### Volume per atom, density and density of states near the Fermi level for a set of crystals that contain platinum

Below are 10 crystals that contain platinum with their volume per atom, density and density of states near the Fermi level, as calculated using VASP with rVV10. The mean atomic mass is not a calculated result. It follows directly from the formula.

```
crystal     structure  volume per atom (Å³)  density (g/cm³)  DOS within 0.2 eV of the Fermi level (states/eV per atom)  mean atomic mass (u)
PtMoS4          P-6m2                 19.32              6.0                                                      0.516                    70
Cr3Pt        P6_3/mmc                 13.05             11.2                                                      1.216                    88
Cr3Pt           Pm-3n                 12.94             11.3                                                      1.603                    88
Mn3Pt      Cu3Au type                 12.34             12.1                                                      1.229                    90
Cu3Pt      Cu3Au type                 13.29             12.0                                                      0.444                    96
Ta2Al3Pt         R-3m                 15.93             11.1                                                      0.449                   106
PtSi        CsCl type                 15.10             12.3                                                      0.396                   112
PtSi      zinc blende                 20.55              9.0                                                      0.422                   112
PtSi         wurtzite                 20.31              9.1                                                      0.354                   112
HfPtTe4          P2/m                 29.91              8.2                                                      0.404                   147
```

Crystals with a higher mean atomic mass mostly have a lower density of states near the Fermi level, though not in every case. Compare Mn3Pt with PtMoS4. The mean atomic mass of Mn3Pt is higher (90 u against 70 u), yet its density of states near the Fermi level (1.229 states/eV per atom) is higher than that of PtMoS4 (0.516 states/eV per atom). HfPtTe4 and PtSi (wurtzite) form a further exception. HfPtTe4 has the higher mean atomic mass (147 u against 112 u), yet its density of states near the Fermi level (0.404 states/eV per atom) is higher than that of PtSi (wurtzite) (0.354 states/eV per atom).